The table lists 8 crystals that contain hafnium together with their net spin moment per atom and band gap. All values were calculated with PBE+U in GPAW. All crystal structures had been optimized with PBE before the calculations.

| crystal | net moment per atom (μB) | band gap (eV) |
|---|---|---|
| LiHfFeO4 (I-4m2) | 0.00 | 2.77 |
| HfMn2SnO6 (R3) | 0.00 | 2.18 |
| HfTi2VO8 (Pm) | 0.08 | 2.10 |
| HfVO4 (Cmmm) | 0.17 | 1.62 |
| HfTiV2O8 (P2) | 0.17 | 1.50 |
| HfTiVMoO8 (P2) | 0.22 | 0.00 |
| Ba2HfVO6 (P4/mmm) | 0.10 | 0.00 |
| Sr2HfMnO6 (P4/mmm) | 0.33 | 0.00 |

Compare any two crystals in the table. In most cases, the one with the larger net spin moment per atom has the smaller band gap. An example against the trend is HfVO4 compared with Ba2HfVO6. With 0.17 μB against 0.10 μB, HfVO4 has the larger net spin moment per atom. Its band gap, however, is larger: 1.62 eV against 0.00 eV.